### Crystals of space group P-3m1: calculated elastic constant C11, formation energy and elastic constant C12

We calculate the elastic constant C11, formation energy and elastic constant C12 of 15 crystals of space group P-3m1 with SevenNet-l3i5, using SevenNet 0.13.0, and collect the results in the table below.

| crystal | C11 (GPa) | formation energy (eV/atom) | C12 (GPa) |
|---|---|---|---|
| Cs4PtIrF12 | 33 | -2.2344 | 14.6 |
| SrCa2P2 | 72 | -1.1339 | 34.2 |
| Cu3AuSn4 | 91 | -0.0601 | 69.0 |
| HfCrSb2 | 93 | -0.2198 | 54.7 |
| Ni2Ge3 | 122 | -0.1332 | 107.2 |
| BaSr2O3 | 137 | -2.6334 | 46.7 |
| Hf3Zn2Au | 180 | -0.2788 | 107.8 |
| ScTaS2 | 187 | -1.1483 | 81.6 |
| ZnCu2SiO4 | 190 | -1.0381 | 105.5 |
| FeCo2Si6 | 224 | -0.4768 | 166.2 |
| Ir2Si3 | 245 | -0.4925 | 180.5 |
| BaSr2Ti3O9 | 299 | -3.1192 | 99.0 |
| Ti3Mo3Si2C4 | 303 | -0.5293 | 137.1 |
| TaNbC2 | 437 | -0.2189 | 144.8 |
| Hf2TiC3 | 477 | -0.9434 | 128.4 |

The elastic constant C11 is highest for Hf2TiC3, at 477 GPa, and lowest for Cs4PtIrF12, at 33 GPa. Sort the table by elastic constant C12, and the elastic constant C11 mostly increases along with it.

Ir2Si3 and Hf2TiC3 go against the tendency. The elastic constant C12 of Ir2Si3 is higher (180.5 GPa, compared with 128.4 GPa), and still its elastic constant C11 is lower: 245 GPa compared with 477 GPa. The mean elastic constant C11 is 406 GPa for the 3 crystals that contain carbon and 156 GPa for the rest.